The table below lists the elastic constant C11, Debye temperature and volume per atom of 12 crystals that contain tellurium. All values were calculated with PBE in SIESTA.

| crystal | structure | C11 (GPa) | elastic Debye temperature (K) | volume per atom (Å³) |
|---|---|---|---|---|
| InTlTe2 | I4/mcm | 34 | 123.47 | 34.35 |
| CdHg4Te5 | I-4m2 | 65 | 145.28 | 35.62 |
| HgCdTe2 | P-4m2 | 64 | 154.98 | 35.81 |
| ZnCd2Te3 | I-4m2 | 59 | 158.38 | 34.40 |
| MgCd2Te3 | I-4m2 | 57 | 161.34 | 35.93 |
| HgZnTe2 | R3m | 62 | 162.10 | 33.58 |
| Ga2HgTe4 | I-4 | 38 | 166.26 | 33.86 |
| AlAgTe2 | I-42d | 68 | 195.74 | 31.45 |
| Sc2Te2Se | P-6m2 | 75 | 203.92 | 31.16 |
| SnTe | rock salt | 126 | 225.73 | 33.21 |
| Li5GaTeN2 | P4/mmm | 52 | 348.48 | 16.33 |
| Ti4TeSe3 | P-6m2 | 153 | 410.71 | 18.61 |

The volume per atom mostly runs against the Debye temperature. Crystals whose Debye temperature is higher generally show a smaller volume per atom. MgCd2Te3 runs against this trend. Its Debye temperature is higher than that of InTlTe2 (161.34 K against 123.47 K), yet its volume per atom is larger (35.93 Å³ against 34.35 Å³). The highest Debye temperature in the table belongs to Ti4TeSe3, at 410.71 K. At the other end, InTlTe2 has the lowest Debye temperature, at 123.47 K.